### Computed values of maximum zone-centre phonon frequency without LO shift and linear thermal expansion coefficient at 300 K for crystals of space group P2_13 that contain sulfur

For 11 crystals of space group P2_13 that contain sulfur, the maximum zone-centre phonon frequency without LO shift and linear thermal expansion coefficient at 300 K given below were calculated with PET-OMAD-S, using UPET 0.3.1.

| crystal | max. phonon at Γ, no LO shift (cm⁻¹) | linear thermal expansion at 300 K (×10⁻⁶/K) |
|---|---|---|
| PdSbS | 280.90 | 9.9 |
| NiSbS | 291.63 | 11.1 |
| PdAsS | 320.65 | 8.8 |
| NiAsS | 325.15 | 10.0 |
| CoSbS | 345.33 | 9.0 |
| IrSbS | 356.39 | 6.5 |
| CoAsS | 389.85 | 8.4 |
| SnSO | 521.22 | 7.7 |
| TiSO | 555.58 | 7.3 |
| ZrSO | 573.59 | 5.2 |
| HfSO | 595.02 | 6.4 |

The largest and smallest values of the linear thermal expansion coefficient at 300 K are those of NiSbS (11.1 ×10⁻⁶/K) and ZrSO (5.2 ×10⁻⁶/K). Where the maximum zone-centre phonon frequency without LO shift is higher, the linear thermal expansion coefficient at 300 K is mostly smaller. SnSO departs from this tendency: its maximum zone-centre phonon frequency without LO shift is higher than that of IrSbS (521.22 cm⁻¹ against 356.39 cm⁻¹), yet its linear thermal expansion coefficient at 300 K is larger (7.7 ×10⁻⁶/K against 6.5 ×10⁻⁶/K). The mean linear thermal expansion coefficient at 300 K is 6.7 ×10⁻⁶/K for the 4 crystals that contain oxygen and 9.1 ×10⁻⁶/K for the rest. In the series TiSO 7.3 ×10⁻⁶/K, ZrSO 5.2 ×10⁻⁶/K, HfSO 6.4 ×10⁻⁶/K, in which one element is replaced by the next member of its group, the linear thermal expansion coefficient at 300 K does not change monotonically.